This section turns to 9 point defects in crystals that contain germanium, whose substitution energy and maximum gap near the Fermi level were computed with PBEsol as implemented in VASP 6.6.1 and are listed in the table that follows.

<table>
<tr><th>crystal</th><th>crystal structure</th><th>defect</th><th>substitution energy (eV)</th><th>max. gap near the Fermi level (eV)</th></tr>
<tr><td>Si5Ge</td><td>Pmma</td><td>P-doped, cell of 48 atoms</td><td>0.2</td><td>0.4</td></tr>
<tr><td>Si4Ge</td><td>R-3m</td><td>B-doped, cell of 40 atoms</td><td>0.8</td><td>0.3</td></tr>
<tr><td>Hf2GeSnO8</td><td>Immm</td><td>Sc-doped, cell of 36 atoms</td><td>2.6</td><td>2.1</td></tr>
<tr><td>Si3Ge3N8</td><td>Cc</td><td>B-doped, cell of 28 atoms</td><td>0.4</td><td>3.6</td></tr>
<tr><td>Ca4SiGe</td><td>P4/mmm</td><td>Bi-doped, cell of 24 atoms</td><td>−0.6</td><td>0.4</td></tr>
<tr><td>HfGeO4</td><td>Cmmm</td><td>Ga-doped, −0.8% biaxial strain in the (010) plane, cell of 24 atoms</td><td>1.3</td><td>2.2</td></tr>
<tr><td>CdGeP2</td><td>I-42d</td><td>Cl-doped, cell of 32 atoms</td><td>0.2</td><td>0.6</td></tr>
<tr><td>YNbGe2O8</td><td>I-4</td><td>Si-doped, cell of 24 atoms</td><td>−2.9</td><td>2.7</td></tr>
<tr><td>ZrPtGe</td><td>half-Heusler</td><td>Ti-doped, cell of 24 atoms</td><td>0.5</td><td>1.2</td></tr>
</table>

The substitution energy offers little guidance as to the maximum gap near the Fermi level here, since the two show no clear connection across the table. The largest maximum gap near the Fermi level in the table is found for B-doped Si3Ge3N8, namely 3.6 eV, and the smallest for B-doped Si4Ge, namely 0.3 eV.

All defects are treated as neutral, with their energies given for the exchange of atoms with the pure elements.